The elastic constant C13, Young's modulus and Poisson's ratio of 7 crystals that contain antimony follow, all computed in Quantum ESPRESSO with PBE+D3(BJ).

| crystal | structure | C13 (GPa) | Young's modulus (GPa) | Poisson's ratio |
|---|---|---|---|---|
| Sb2Se3 | R-3m | 26.02 | 66 | 0.236 |
| Sb2TeSeS | R3m | 26.86 | 66 | 0.239 |
| TlSbO2 | P4mm | 18.00 | 63 | 0.242 |
| Sb2Te2ICl | P3m1 | 14.51 | 35 | 0.262 |
| BiSbI3Cl3 | P3 | 3.21 | 14 | 0.268 |
| InSbI3Cl3 | P3 | 3.60 | 15 | 0.278 |
| In2SbI | P6_3mc | 8.29 | 17 | 0.335 |

A higher Young's modulus mostly comes with a lower Poisson's ratio. Exceptions exist, among them In2SbI and BiSbI3Cl3. The Young's modulus of In2SbI is higher (17 GPa versus 14 GPa), while its Poisson's ratio is higher (0.335 versus 0.268).

The highest Poisson's ratio belongs to In2SbI (0.335), the lowest to Sb2Se3 (0.236). Splitting the table gives a mean Poisson's ratio of 0.286 for the 4 crystals that contain iodine and 0.239 for the rest.